**Results for films that contain sulfur: minimum direct gap and ionisation energy**

This memo covers 7 films that contain sulfur. For each one the table gives minimum direct gap and ionisation energy, as calculated with PBEsol+D3(BJ) in GPAW 26.7.0. Before these calculations, the structures were relaxed with a different method, PBE.

\begin{tabular}{lrrrr}
\hline
crystal & crystal structure & film & minimum direct gap (eV) & ionisation energy (eV) \\
\hline
ZnCdSeS(11-20) & P3m1 & 4.1 Å & 2.46 & 6.17 \\
Zn2CdS3(100) & I-4m2 & 7.9 Å & 1.93 & 6.04 \\
ZnHg2SeS2(11-20) & P3m1 & 8.3 Å & 0.99 & 5.72 \\
Zn2SeS(11-20) & P3m1 & 9.9 Å & 2.05 & 5.96 \\
Cd3TeSeS(11-20) & P3m1 & 6.6 Å & 1.44 & 5.63 \\
SiS2(110) & I-42d & 14.0 Å & 2.48 & 6.77 \\
MgZnSeS(11-20) & P3m1 & 8.1 Å & 2.52 & 6.20 \\
\hline
\end{tabular}

In most cases a larger minimum direct gap goes along with a higher ionisation energy. The trend breaks for Zn2SeS(11-20) and Zn2CdS3(100). With 2.05 eV against 1.93 eV, the minimum direct gap of Zn2SeS(11-20) is larger, while its ionisation energy of 5.96 eV is lower than the 6.04 eV of Zn2CdS3(100). The minimum direct gap is largest for MgZnSeS(11-20), at 2.52 eV, and smallest for ZnHg2SeS2(11-20), at 0.99 eV.